For 12 crystals of space group P-42m, the band gap and volume per atom given here come from PBEsol calculations run in GPAW. The formula alone fixes the mean atomic mass, so this column is not a computed result.

| crystal | mean atomic mass (u) | band gap (eV) | volume per atom (Å³) |
|---|---|---|---|
| Ga2Au4Sn4BiSb | 144.41 | 0.000 | 23.94 |
| Mn3PtF8 | 42.66 | 0.215 | 12.11 |
| SrLiAlIn2P4 | 52.79 | 0.643 | 24.48 |
| Ga5CuTe8 | 102.35 | 0.186 | 29.27 |
| ZrTi3O8 | 30.23 | 2.454 | 10.00 |
| Mg3Cd3Sb4 | 89.72 | 0.000 | 29.13 |
| LiMgPdSn | 64.09 | 0.000 | 16.80 |
| Mg3Cd3As4 | 70.98 | 0.000 | 24.20 |
| Cu3AsSe2S2 | 60.95 | 0.000 | 19.55 |
| Mg3Cd3P4 | 53.40 | 0.409 | 22.06 |
| Si5SnC2 | 35.39 | 0.000 | 15.64 |
| Si6GeC | 31.64 | 0.000 | 17.50 |

Among these crystals, the largest volume per atom belongs to Ga5CuTe8 and the smallest volume per atom to ZrTi3O8. The mean atomic mass tends to follow the volume per atom: a larger volume per atom usually comes with a higher mean atomic mass. Compare SrLiAlIn2P4 with LiMgPdSn: the volume per atom is 24.48 Å³ against 16.80 Å³, while the mean atomic mass is 52.79 u against 64.09 u, so the mean atomic mass of SrLiAlIn2P4 is lower despite its larger volume per atom. For the 3 crystals that contain cadmium, the mean volume per atom comes to 25.13 Å³, while the other crystals give 18.81 Å³.